Calculated values of change in volume per atom, distance to the site's neighbours and density of states near the Fermi level are given below for 8 point defects in crystals that contain molybdenum. All were obtained with PBEsol using VASP.

| crystal | crystal structure | defect | change in volume (%) | mean distance to neighbours (Å) | DOS within 0.4 eV of the Fermi level (states/eV per atom) |
|---|---|---|---|---|---|
| BaMoO3 | cubic perovskite | 16.7% N | -0.007 | 1.92 | 0.330 |
| Al2Mo3C | P4_132 | B-doped, cell of 24 atoms | 0.843 | 2.20 | 0.629 |
| W2MoN3 | Amm2 | 6.67% P, +1% biaxial strain in the (001) plane | 1.814 | 2.34 | 0.509 |
| Nb3Mo3C5N | P31m | 16.7% Bi | 3.172 | 2.50 | 0.460 |
| ReMo3 | P4/mmm | 8.33% Ta | 0.766 | 2.72 | 0.774 |
| Ti3MoSi4 | Pm | 12.5% Sn | 4.608 | 2.73 | 0.604 |
| WMo2 | CdI2 type | 11.1% Nb, +1.2% biaxial strain in the (0001) plane | 0.200 | 2.75 | 0.600 |
| W7Mo | Pm-3 | 12.5% Pb | 0.511 | 2.89 | 0.513 |

Within this set of crystals, the density of states near the Fermi level shows no evident dependence on the change in volume per atom.